Calculated with r2SCAN+SOC in the unnamed plane-wave code, the formation energy and minimum direct gap of 12 crystals that contain aluminium are collected in the table below. Calculations of this kind do not show whether all of these crystals can be made, and some of them exist only on paper.

\begin{tabular}{lrrr}
\hline
crystal & structure & formation energy (eV/atom) & minimum direct gap (eV) \\
\hline
AlGa3Sb3P & Pmm2 & -0.2852 & 0.34 \\
ZnAlSbSe & R3m & -0.5262 & 0.40 \\
TiAl2Ru & F-43m & -0.6358 & 0.61 \\
Al2InSb2As & Cm & -0.3343 & 0.87 \\
Al2GaSb2As & Cm & -0.3442 & 1.21 \\
Al2Ru & Fddd & -0.7705 & 1.32 \\
Al2InAs2P & P3m1 & -0.5559 & 1.90 \\
GaAlP2 & P3m1 & -0.6271 & 2.03 \\
ScAl2BN4 & P3m1 & -1.2251 & 2.75 \\
Ga3AlN4 & P3m1 & -0.8931 & 2.80 \\
Al3Ga5N8 & P3m1 & -1.0145 & 2.96 \\
GaAlN2 & P3m1 & -1.1360 & 3.39 \\
\hline
\end{tabular}

With -0.2852 eV/atom, AlGa3Sb3P has the highest formation energy listed, while ScAl2BN4 has the lowest at -1.2251 eV/atom. Formation energy and minimum direct gap tend to move in opposite directions here: a larger minimum direct gap mostly comes with a lower formation energy.

Al2InSb2As and ZnAlSbSe go against this tendency. The minimum direct gap of Al2InSb2As is larger (0.87 eV against 0.40 eV), but its formation energy is higher (-0.3343 eV/atom against -0.5262 eV/atom). The 4 crystals that contain nitrogen have a mean formation energy of -1.0672 eV/atom, the others one of -0.5099 eV/atom.